Calculations with revPBE in GPAW give the band gap and effective hole mass of the 10 crystals that contain tellurium listed below. The geometries are those obtained by relaxing each crystal with PBE. No calculation enters the mean atomic mass, which is fixed by the formula of each crystal.

```
crystal            mean atomic mass (u)  band gap (eV)  hole mass (mₑ)
Ge2Sn2Te3S (Cm)                   99.69           0.46             0.1
Cs4Te5Se (Cm)                    124.86           0.53             2.0
Cs2Te3 (Cmc2_1)                  129.72           0.56             1.1
Sc2GeSnTe5 (Cm)                  102.14           0.61             0.2
Cs4TeSe5 (Cm)                    105.41           0.84             2.5
Cs2TeSe2 (Cmc2_1)                110.27           0.85             1.7
B2Te5 (I4/m)                      94.23           0.90             0.3
Pb6TeSe5 (P3m1)                  147.14           0.93             0.3
In2Te5 (I4/m)                    123.95           1.10             0.5
Mg6TeSe5 (P3m1)                   55.69           1.75             0.5
```

The largest band gap belongs to Mg6TeSe5 (1.75 eV), the smallest band gap to Ge2Sn2Te3S (0.46 eV). In this table, the band gap and the mean atomic mass show no clear relation.